### Crystals that contain vanadium: density of states near the Fermi level and shear modulus

The table below lists the density of states near the Fermi level and shear modulus of 9 crystals that contain vanadium. All values were calculated with r2SCAN in the unnamed plane-wave code.

```
crystal,DOS within 0.2 eV of the Fermi level (states/eV per atom),shear modulus (GPa)
NbVN2 (Pmm2),0.11,239
TiV2MoN4 (P3m1),0.52,224
TaNb2VC4 (I-4m2),0.43,216
VMo3N4 (P-6m2),0.47,207
HfNbV2N4 (P-6m2),0.24,186
VRh3 (Cu3Au type),0.55,172
VWC (I-4m2),0.66,124
V2AlFe3 (P4/mmm),0.58,121
Nb2VNi (Ama2),1.28,85
```

Crystals with a higher shear modulus tend to have a lower density of states near the Fermi level, though the trend has exceptions. TiV2MoN4 runs against this trend. Its shear modulus is higher than that of HfNbV2N4 (224 GPa against 186 GPa), yet its density of states near the Fermi level is higher (0.52 states/eV per atom against 0.24 states/eV per atom). Among these crystals, 4 contain nitrogen. Their mean density of states near the Fermi level is 0.34 states/eV per atom, while the rest have a mean density of states near the Fermi level of 0.70 states/eV per atom.